Mean nearest-neighbour distance, elastic constant C11 and elastic constant C12 for crystals of three elements, as calculated

For 15 crystals of three elements, the table gives the mean nearest-neighbour distance, elastic constant C11 and elastic constant C12. These are calculated values, obtained with SevenNet-0+D3(BJ) in SevenNet 0.13.0.

```
crystal   structure  mean nearest-neighbour distance (Å)  C11 (GPa)  C12 (GPa)
LaLuO3         P3m1                                 2.27     190.51        160
In4Se3S        P3m1                                 2.63      66.03         33
GaInSe2         R3m                                 2.57      69.57         29
Ga2CdO4      spinel                                 2.05     199.85        154
SiCO4         F-43m                                 1.41     248.81        172
LuIn3O6          R3                                 2.15     254.29        142
Mg2PBr          R3m                                 2.46      58.40         40
Sn3Se5S        P3m1                                 2.71      87.85         39
Bi3SbSe6        R3m                                 2.88      70.36         35
Li3Cl2F      I4/mmm                                 2.13      78.21         15
MgHgTe2        P3m1                                 2.79      52.29         36
AlGa4P5         R3m                                 2.36     120.73         62
MoTeSe          R3m                                 2.60     115.37         68
GaInTe2       P-6m2                                 2.69      51.56         23
MgGeO3          R32                                 1.94     301.60        134
```

Crystals with a larger mean nearest-neighbour distance mostly have a lower elastic constant C11. One exception: Sn3Se5S has a larger mean nearest-neighbour distance than Mg2PBr (2.71 Å against 2.46 Å), while its elastic constant C11 is higher (87.85 GPa against 58.40 GPa). The mean nearest-neighbour distance hardly differs between LuIn3O6 (2.15 Å) and Li3Cl2F (2.13 Å). Their elastic constants C11, however, are quite different, 254.29 GPa against 78.21 GPa. The mean nearest-neighbour distance ranges from 1.41 Å for SiCO4 up to 2.88 Å for Bi3SbSe6.